For this part of the report we calculated the mean nearest-neighbour distance and surface energy of 7 films that contain sodium using PET-OMat-S in UPET, and the results are collected in the table.

```
crystal         crystal structure    film  mean nearest-neighbour distance (Å)  surface energy (J/m²)
K2NaCl3(110)               I4/mmm   6.2 Å                                2.900                    0.1
NaI(110)                rock salt  11.3 Å                                3.170                    0.2
Na6SiTe(11-20)              P-6m2   8.0 Å                                3.031                    0.3
Na2Se(110)           antifluorite  19.4 Å                                2.929                    0.3
Na2S(001)                    Pnma   8.3 Å                                2.707                    0.3
NaCrSe2(11-20)               R-3m   3.7 Å                                2.552                    0.4
Na3P(10-10)              P6_3/mmc   8.5 Å                                2.704                    0.7
```

Crystals with a higher surface energy mostly have a smaller mean nearest-neighbour distance. This does not hold for Na6SiTe(11-20) and K2NaCl3(110), though: the surface energy of Na6SiTe(11-20) is higher (0.3 J/m² compared with 0.1 J/m²), yet its mean nearest-neighbour distance is larger than that of K2NaCl3(110) (3.031 Å compared with 2.900 Å). NaI(110) comes out with the largest mean nearest-neighbour distance in the table, 3.170 Å, while NaCrSe2(11-20) has the smallest, 2.552 Å.